# Crystals of space group C2/m that contain manganese: band gap, Poisson's ratio, transverse speed of sound and longitudinal speed of sound

We calculated the band gap, Poisson's ratio, transverse speed of sound and longitudinal speed of sound of 8 crystals of space group C2/m that contain manganese. The method was PBEsol, and the program was the unnamed code.

| crystal | band gap (eV) | Poisson's ratio | transverse speed of sound (km/s) | longitudinal speed of sound (km/s) |
|---|---|---|---|---|
| Sr4MnPdO6 | 0.00 | 0.258 | 3.266 | 5.7 |
| Sr4MnCuO6 | 0.00 | 0.282 | 2.985 | 5.4 |
| MnRu5Sn6 | 0.00 | 0.306 | 2.675 | 5.1 |
| Ca2TiMn2O8 | 0.99 | 0.312 | 3.906 | 7.5 |
| Ti3TaMn4 | 0.00 | 0.315 | 3.228 | 6.2 |
| Ca2Ti2MnO8 | 1.83 | 0.318 | 3.832 | 7.4 |
| MnH4Cl2O2 | 1.53 | 0.358 | 1.654 | 3.5 |
| Nb2Mn2O7 | 0.97 | 0.428 | 1.890 | 5.3 |

Sorting by band gap roughly sorts the crystals by Poisson's ratio as well. Where the band gap is larger, the Poisson's ratio is usually higher. Compare Ca2Ti2MnO8 with Nb2Mn2O7. The band gap is 1.83 eV for Ca2Ti2MnO8 and 0.97 eV for Nb2Mn2O7. The Poisson's ratio, however, is 0.318 for Ca2Ti2MnO8 and 0.428 for Nb2Mn2O7, so that of Ca2Ti2MnO8 is lower.

With PBEsol, calculated band gaps tend to come out smaller than measured band gaps.